**Calculated defect formation energy, maximum shift of a host atom and outward shift of the neighbours of point defects in crystals that contain antimony**

The following table gives defect formation energy, maximum shift of a host atom and outward shift of the neighbours for 14 point defects in crystals that contain antimony. The values were obtained with PBEsol, as implemented in VASP.

| crystal | crystal structure | defect | defect formation energy (eV) | max. shift of a host atom (Å) | mean outward shift of neighbours (Å) |
|---|---|---|---|---|---|
| SrCd2SbP | P3m1 | P vacancy, cell of 29 atoms | 1.86 | 0.91 | −0.16 |
| AlB4Sb4N | R3m | Sb vacancy (site 4 of 4), cell of 29 atoms | 4.75 | 0.57 | 0.03 |
| AlInSbP | Pmm2 | In-on-Sb antisite, cell of 32 atoms | 1.49 | 0.43 | −0.03 |
| Li3Sb | Cu3Au type | Li-on-Sb antisite, cell of 32 atoms | −1.23 | 0.42 | 0.31 |
| Al5SbAs3P | Cm | Al vacancy (next to 2 As and 2 P), cell of 29 atoms | 4.03 | 0.37 | −0.18 |
| GeSb2Te4 | – | Te vacancy (next to 3 Ge and 3 Sb), sheet, cell of 27 atoms | 1.66 | 0.29 | −0.07 |
| InAlSb2 | P-4m2 | Sb-on-Al antisite, +1% biaxial strain in the (001) plane, cell of 32 atoms | 1.52 | 0.25 | 0.25 |
| AlBSbN | R3m | B vacancy, cell of 27 atoms | −1.06 | 0.23 | 0.23 |
| Al4SbP3 | Cm | Al vacancy (site 4 of 4), cell of 31 atoms | 4.26 | 0.22 | −0.11 |
| AgSbTe2 | R-3m | Te-on-Ag antisite, cell of 28 atoms | 0.59 | 0.19 | 0.16 |
| LaYCu2Sb4 | P4mm | La vacancy, cell of 31 atoms | 4.14 | 0.17 | −0.06 |
| Ga2InSb3 | Cm | In-on-Ga antisite (site 2 of 4), cell of 24 atoms | 0.16 | 0.13 | 0.11 |
| RuSb2 | Pnnm | Ru vacancy, cell of 23 atoms | 1.06 | 0.12 | −0.06 |
| KCdSb | P4/nmm | Cd vacancy, cell of 23 atoms | 1.25 | 0.12 | 0.00 |

The Li-on-Sb antisite in Li3Sb shows the largest outward shift of the neighbours in the table, 0.31 Å, while the Al vacancy in Al5SbAs3P shows the smallest, −0.18 Å. The defect formation energy and the outward shift of the neighbours tend to run in opposite directions: a higher defect formation energy usually comes with a smaller outward shift of the neighbours. The tendency fails for the Sb vacancy in AlB4Sb4N and the Te vacancy in GeSb2Te4. Although the Sb vacancy in AlB4Sb4N has the higher defect formation energy, 4.75 eV against 1.66 eV, its outward shift of the neighbours of 0.03 Å is larger than the −0.07 Å of the Te vacancy in GeSb2Te4. The 4 crystals that contain phosphorus have a mean outward shift of the neighbours of −0.12 Å. For the others, the mean is 0.09 Å. The defects are neutral, and their energies refer to atoms exchanged with the pure elements.